# Mean nearest-neighbour distance, minimum optical phonon frequency and maximum zone-centre phonon frequency without LO shift of crystals that contain gallium

The table lists the mean nearest-neighbour distance, minimum optical phonon frequency and maximum zone-centre phonon frequency without LO shift of 15 crystals that contain gallium, calculated with PET-OMat-S in UPET 0.3.1.

```
crystal,structure,mean nearest-neighbour distance (Å),min. optical phonon at Γ (cm⁻¹),"max. phonon at Γ, no LO shift (cm⁻¹)"
Y2GaBN4,Pm,1.819,-414.09,1194
LiGaO2,P4/mmm,1.922,-91.08,658
ScGaP,P-62m,2.634,-85.24,262
GaBiAsP,P3m1,2.556,31.23,328
Al2GaTlSb4,P-4m2,2.734,31.52,309
Ga2B3SbN6,P3m1,1.713,35.43,1104
VGaSb4O10,Cm,1.905,41.56,884
GaIn2P3,P3m1,2.478,49.50,345
Sr2Al5Ga3,P2,2.778,52.17,352
V2Ga3As3,R32,2.615,53.80,264
Sc4GaN5,R3m,2.071,64.69,663
Al3Ga3As2N4,Pmm2,2.046,67.63,604
GaCu2Ag3Pd2,Pmmm,2.691,71.49,197
Sc7GaN8,C2/m,2.234,91.71,633
Y3GaN4,P-43m,2.141,141.84,569
```

Crystals with a higher maximum zone-centre phonon frequency without LO shift mostly have a smaller mean nearest-neighbour distance. Not all crystals follow this. Sr2Al5Ga3 has a higher maximum zone-centre phonon frequency without LO shift than V2Ga3As3 (352 cm⁻¹ against 264 cm⁻¹) but a larger mean nearest-neighbour distance (2.778 Å against 2.615 Å). Of the crystals, 6 contain nitrogen. Their mean maximum zone-centre phonon frequency without LO shift is 794 cm⁻¹, against 400 cm⁻¹ for the others. Of all entries, Y2GaBN4 has the highest maximum zone-centre phonon frequency without LO shift (1194 cm⁻¹) and GaCu2Ag3Pd2 the lowest maximum zone-centre phonon frequency without LO shift (197 cm⁻¹).

In this table a negative frequency denotes an imaginary mode. Its presence means the structure is unstable as given.